This entry holds the effective hole mass, density and lattice parameter a of 6 crystals of space group P31m, as calculated with PBE+D3(BJ) in VASP 6.6.1.

```
crystal	hole mass (mₑ)	density (g/cm³)	a (Å)
La3ScGa2Te9	0.574	5.4	7.736
Al4TeSe2S	0.432	3.5	6.511
Al4Te2SeS	0.336	3.7	6.674
Ga3In9TeSe6S5	0.207	5.0	6.784
Al2GaIn3As3P3	0.161	4.5	7.033
GaIn3TeSe2S	0.159	5.2	6.902
```

The highest density in the table belongs to La3ScGa2Te9 (5.4 g/cm³), the lowest to Al4TeSe2S (3.5 g/cm³). On the whole, the lattice parameter a rises with the density: where the density is higher, the lattice parameter a is mostly larger too. For Ga3In9TeSe6S5 and Al2GaIn3As3P3 the order is different: Ga3In9TeSe6S5 has the higher density (5.0 g/cm³ versus 4.5 g/cm³), while its lattice parameter a (6.784 Å) is smaller than that of Al2GaIn3As3P3 (7.033 Å). Among the 3 crystals that contain aluminium, the mean density is 3.9 g/cm³, compared with 5.2 g/cm³ for the remaining ones.